# Calculated band gap and formation energy for crystals that contain boron

This table collects calculated values for 13 crystals that contain boron. The properties shown are band gap and formation energy, and every value comes from optB88-vdW calculations in CP2K 2026.2.

```
crystal     structure  band gap (eV)  formation energy (eV/atom)
B6As             R-3m          2.672                      −0.167
AlBSbN             Cm          0.000                      −0.195
BN               Fmm2          3.554                      −1.436
AlBN2            Cmm2          2.461                      −0.998
B6Bi             R-3m          0.983                       0.197
Al3B5As4N4         Cm          0.000                      −0.333
LaBC             I4mm          0.000                      −0.020
AlB4N5            R3m          3.212                      −1.224
InB3N4           Imm2          0.170                      −0.192
Ga5BAs2N4        P3m1          0.000                      −0.283
TaNbB2         P4/mmm          0.000                      −0.659
B6Sb             R-3m          2.226                       0.038
B2AsN            Cmm2          0.688                       0.043
```

A simple series shows a clear trend. In B6As 2.672 eV, B6Sb 2.226 eV, B6Bi 0.983 eV, one element is replaced by the next one down its group, and each replacement lowers the band gap. Sorting the crystals by formation energy does not bring any order into the band gap. In this table, the two properties are not clearly related.